**Computed outward shift of the neighbours and maximum gap near the Fermi level for oxygen vacancies in crystals that contain oxygen**

Calculated outward shift of the neighbours and maximum gap near the Fermi level for 7 oxygen vacancies in crystals that contain oxygen follow. Method: rVV10, program: unnamed code.

```
crystal    crystal structure                                                     defect  mean outward shift of neighbours (Å)  max. gap near the Fermi level (eV)
MgH2O2                 P-3m1                                O vacancy, cell of 44 atoms                                  −0.9                                4.30
Bi2SeO5                 Aem2                  O vacancy (site 1 of 6), cell of 31 atoms                                  −0.3                                1.31
PbO                     Pbcm                                O vacancy, cell of 31 atoms                                  −0.1                                0.98
MoO3                  P2_1/m                  O vacancy (site 2 of 3), cell of 31 atoms                                   0.0                                1.04
MgGeSn2O4                 Pm  O vacancy (next to 1 Ge, 2 Mg and 1 Sn), cell of 31 atoms                                   0.1                                0.52
Sn2O3                   C2/m                  O vacancy (site 1 of 3), cell of 29 atoms                                   0.1                                0.68
SnPbO2                 I-4m2                  O vacancy (site 3 of 4), cell of 31 atoms                                   0.2                                0.43
```

In most pairs of crystals, the one with the larger outward shift of the neighbours has the smaller maximum gap near the Fermi level. An exception: the O vacancy in MoO3 has a larger outward shift of the neighbours than the O vacancy in PbO (0.0 Å, −0.1 Å), while its maximum gap near the Fermi level of 1.04 eV is larger than the 0.98 eV of the O vacancy in PbO. For the 3 crystals that contain tin, the mean maximum gap near the Fermi level comes to 0.54 eV. The other crystals give 1.91 eV. The O vacancy in MgH2O2 has the largest maximum gap near the Fermi level, 4.30 eV. The O vacancy in SnPbO2 has the smallest, 0.43 eV.